In the following table I have gathered the defect formation energy and maximum gap near the Fermi level of 12 point defects in crystals that contain lithium, which were obtained from PBE calculations carried out in Quantum ESPRESSO 7.5.

| crystal | crystal structure | defect | defect formation energy (eV) | max. gap near the Fermi level (eV) |
|---|---|---|---|---|
| Li2ReCl6 | – | Re-on-Li antisite, sheet, cell of 36 atoms | 5.8 | 0.48 |
| Sr2LiCoN2 | P4_2/mnm | Li-on-Co antisite, cell of 24 atoms | 0.3 | 0.36 |
| Li4TiO4 | Cmcm | O interstitial, cell of 37 atoms | 1.0 | 3.82 |
| LiBC | P6_3/mmc | O interstitial, cell of 55 atoms | -0.1 | 0.82 |
| Li2MnCl4 | I4/mmm | Cl vacancy (5-fold site), cell of 27 atoms | 4.1 | 2.38 |
| NaLiNb2O6 | R3 | Na interstitial, cell of 41 atoms | 0.9 | 3.89 |
| LiIO3 | P6_3 | Li vacancy, cell of 29 atoms | 4.9 | 3.41 |
| LiH2N | I-4 | Li vacancy (4-fold site), cell of 31 atoms | 3.6 | 3.08 |
| Li2Se | Immm | F interstitial, +0.5% biaxial strain in the (110) plane, cell of 25 atoms | -1.8 | 2.36 |
| NaLiAg2O2 | C2/c | Ag-on-Na antisite, cell of 24 atoms | 1.7 | 0.97 |
| LiHO | – | Li vacancy, sheet, cell of 23 atoms | 4.9 | 3.49 |
| LiBr | I4/mmm | Li vacancy, +2% biaxial strain in the (001) plane, cell of 31 atoms | 0.8 | 4.85 |

At 4.85 eV, the maximum gap near the Fermi level of the Li vacancy in LiBr is the largest in the table, whereas the Li-on-Co antisite in Sr2LiCoN2 has the smallest maximum gap near the Fermi level, with 0.36 eV. The defect formation energy does not follow the maximum gap near the Fermi level in any obvious pattern across this set of crystals. A useful comparison is between the Cl vacancy in Li2MnCl4 and the F interstitial in Li2Se: their maximum gap near the Fermi level is very similar at 2.38 eV and 2.36 eV, while their defect formation energy is clearly different at 4.1 eV and -1.8 eV.

The defects are taken to be neutral, and their energies are given for atoms exchanged with the pure elements.